Crystals that contain mercury: calculated elastic constant C12 and formation energy

For 6 crystals that contain mercury, we calculated the elastic constant C12 and formation energy with SevenNet-l3i5, using SevenNet 0.13.0. The results are given below.

```
crystal           C12 (GPa)  formation energy (eV/atom)
BaHgS2 (R-3m)            19                      -1.127
MgHg2S3 (P3m1)           40                      -0.547
Cd2HgSeS2 (P3m1)         40                      -0.473
MgHg4Te4Se (I-4)         27                      -0.315
HgPt6Sn (R-3m)          164                      -0.103
Co6HgSn (R-3m)          167                       0.242
```

The formation energy mostly increases together with the elastic constant C12. The trend does not hold for MgHg2S3 and MgHg4Te4Se. Although the elastic constant C12 of MgHg2S3 is higher (40 GPa compared with 27 GPa), its formation energy is lower, at -0.547 eV/atom against -0.315 eV/atom. Separating the 3 crystals that contain sulfur from the rest gives a mean elastic constant C12 of 33 GPa for this group and 119 GPa for the remainder. The elastic constant C12 is highest for Co6HgSn (167 GPa) and lowest for BaHgS2 (19 GPa).